Crystals that contain oxygen: calculated volume per atom, electronic permittivity and effective hole mass

Calculations with PBEsol in VASP were carried out for 9 crystals that contain oxygen, and the resulting volume per atom, electronic permittivity and effective hole mass are collected below.

| crystal | structure | volume per atom (Å³) | electronic relative permittivity | hole mass (mₑ) |
|---|---|---|---|---|
| LaYO3 | P3m1 | 14.62 | 4.708 | 8.97 |
| BaTiO3 | P3m1 | 13.49 | 6.316 | 3.64 |
| HfTi3O8 | Cmmm | 10.84 | 7.027 | 2.49 |
| La2TaNbO8 | P2 | 13.52 | 4.888 | 1.87 |
| Si3CO8 | C2/m | 7.64 | 4.247 | 1.44 |
| SrZrO3 | R3m | 14.18 | 4.585 | 1.33 |
| MgCdO2 | Pmmn | 11.28 | 4.826 | 1.29 |
| Lu2YScO6 | R3 | 14.04 | 4.202 | 1.21 |
| ScAl3O6 | P-3m1 | 9.73 | 3.704 | 0.80 |

Crystals with a larger effective hole mass tend to have a higher electronic permittivity as well, though not without exceptions. One departure from this is found for LaYO3 compared with HfTi3O8. The effective hole mass is larger for LaYO3 (8.97 mₑ against 2.49 mₑ), but the electronic permittivity is lower (4.708 against 7.027). The electronic permittivity is highest for HfTi3O8, with 7.027, and lowest for ScAl3O6, with 3.704.